We calculate elastic constant C33, mean nearest-neighbour distance and Young's modulus for 14 crystals that contain tantalum with MACE-MPA-0, running MACE, and list the results below.

```json
[
  {"crystal": "BaSrTaSnO6 (P4/mmm)", "C33 (GPa)": 150.4, "mean nearest-neighbour distance (Å)": 2.205, "Young's modulus (GPa)": 165},
  {"crystal": "Ti2TaNbCo8 (R3m)", "C33 (GPa)": 323.9, "mean nearest-neighbour distance (Å)": 2.492, "Young's modulus (GPa)": 195},
  {"crystal": "TaNb3N4 (P3m1)", "C33 (GPa)": 313.0, "mean nearest-neighbour distance (Å)": 1.967, "Young's modulus (GPa)": 118},
  {"crystal": "Ta3NbN4 (P3m1)", "C33 (GPa)": 283.4, "mean nearest-neighbour distance (Å)": 1.962, "Young's modulus (GPa)": 102},
  {"crystal": "Ta4SnPbC4 (P3m1)", "C33 (GPa)": 186.4, "mean nearest-neighbour distance (Å)": 2.172, "Young's modulus (GPa)": 65},
  {"crystal": "TaNb4VN6 (P-6)", "C33 (GPa)": 462.4, "mean nearest-neighbour distance (Å)": 2.072, "Young's modulus (GPa)": 226},
  {"crystal": "Ba2LuTaO6 (P4/mmm)", "C33 (GPa)": 243.3, "mean nearest-neighbour distance (Å)": 2.220, "Young's modulus (GPa)": 207},
  {"crystal": "Ca2TaAlO6 (P4/mmm)", "C33 (GPa)": 286.0, "mean nearest-neighbour distance (Å)": 2.054, "Young's modulus (GPa)": 247},
  {"crystal": "Ta6As5P (P-62m)", "C33 (GPa)": 403.7, "mean nearest-neighbour distance (Å)": 2.582, "Young's modulus (GPa)": 301},
  {"crystal": "TaAlCoCu (P4mm)", "C33 (GPa)": 289.4, "mean nearest-neighbour distance (Å)": 2.516, "Young's modulus (GPa)": 208},
  {"crystal": "TaTe4 (P4/mcc)", "C33 (GPa)": 67.8, "mean nearest-neighbour distance (Å)": 2.894, "Young's modulus (GPa)": 60},
  {"crystal": "Na2TaNbO6 (R-3)", "C33 (GPa)": 236.2, "mean nearest-neighbour distance (Å)": 2.086, "Young's modulus (GPa)": 140},
  {"crystal": "TaAlRu2 (P4/mmm)", "C33 (GPa)": 495.9, "mean nearest-neighbour distance (Å)": 2.673, "Young's modulus (GPa)": 340},
  {"crystal": "Ta2VWC2 (P3m1)", "C33 (GPa)": 498.4, "mean nearest-neighbour distance (Å)": 2.132, "Young's modulus (GPa)": 328}
]
```

We see a general tendency for a higher Young's modulus to go with a higher elastic constant C33. Compare Ba2LuTaO6 with TaNb3N4: the Young's modulus of Ba2LuTaO6 is higher (207 GPa against 118 GPa), and still its elastic constant C33 is lower, at 243.3 GPa against 313.0 GPa. The elastic constant C33 spans from 67.8 GPa for TaTe4 to 498.4 GPa for Ta2VWC2.